A comparison of minimum optical phonon frequency, Poisson's ratio and elastic constant C33 across crystals of space group R3m

For 12 crystals of space group R3m, the minimum optical phonon frequency, Poisson's ratio and elastic constant C33 were calculated with r2SCAN, using VASP 6.6.1, and the results are collected in the following table.

```
crystal	min. optical phonon at Γ (cm⁻¹)	Poisson's ratio	C33 (GPa)
MgHfO3	-71.2	0.415	201.31
HgCdSe2	24.4	0.372	79.47
Hg2TeSe	17.6	0.364	72.09
MgCdSe2	45.2	0.354	83.37
Mg2TeSe	47.9	0.338	74.25
InBP2	96.7	0.259	256.46
InBAsP	76.6	0.250	224.35
RbBrO3	78.7	0.240	30.24
Si6SnPb	63.3	0.236	143.62
Si6GeSn	98.5	0.218	177.22
AlBP2	146.4	0.212	293.25
B2SbAs	116.9	0.155	294.64
```

Within this set, the highest Poisson's ratio belongs to MgHfO3 (0.415), while the lowest Poisson's ratio is found for B2SbAs (0.155). Crystals with a higher Poisson's ratio tend, on the whole, to have a lower minimum optical phonon frequency. InBP2 departs from this trend. Its Poisson's ratio is higher than that of Si6SnPb (0.259 against 0.236), yet its minimum optical phonon frequency is higher (96.7 cm⁻¹ against 63.3 cm⁻¹).

Where the table lists a negative phonon frequency, the frequency is in fact imaginary, and the structure cannot be regarded as stable in this form.